The table below lists the mean nearest-neighbour distance and density of 13 crystals that contain manganese, calculated with PET-OMat-S in UPET 0.3.1. The mean atomic mass requires no calculation of the kind reported here, since it is fixed by the chemical formula.

| crystal | mean nearest-neighbour distance (Å) | density (g/cm³) | mean atomic mass (u) |
|---|---|---|---|
| MnCoC2O6 (R-3) | 1.475 | 3.8 | 23.39 |
| Li2Mn3CuO8 (R-3m) | 1.952 | 4.3 | 26.45 |
| Mn3CuF8 (P-42m) | 2.094 | 4.4 | 31.70 |
| ZrMn4Al8 (I4/mmm) | 2.557 | 4.7 | 40.53 |
| KMnP (P4/nmm) | 2.617 | 2.7 | 41.67 |
| Sr2MnPtO6 (P4/mmm) | 2.134 | 6.9 | 52.13 |
| Mn2SeS (P-6m2) | 2.515 | 5.6 | 55.23 |
| Mn2FeCo (Pmm2) | 2.425 | 9.0 | 56.16 |
| MnFe2Co9 (P4/mmm) | 2.494 | 8.8 | 58.09 |
| Mn2Pd (P-3m1) | 2.678 | 8.2 | 72.10 |
| MnAlNiIr (Pmmm) | 2.576 | 10.5 | 83.21 |
| Mn2Co3Pt3 (Pmm2) | 2.531 | 13.8 | 108.99 |
| CaMn2Bi2 (P-3m1) | 2.899 | 6.7 | 113.58 |

For most pairs of crystals in the table, the one with the larger mean nearest-neighbour distance also has the higher mean atomic mass. ZrMn4Al8 and Mn2FeCo go against this tendency. ZrMn4Al8 has the larger mean nearest-neighbour distance of the two (2.557 Å against 2.425 Å). Yet its mean atomic mass is lower: 40.53 u against 56.16 u. For MnFe2Co9 the mean nearest-neighbour distance is 2.494 Å, for Mn2Co3Pt3 it is 2.531 Å, practically the same. Their mean atomic mass, however, is 58.09 u and 108.99 u respectively. The mean nearest-neighbour distance ranges from 1.475 Å for MnCoC2O6 to 2.899 Å for CaMn2Bi2.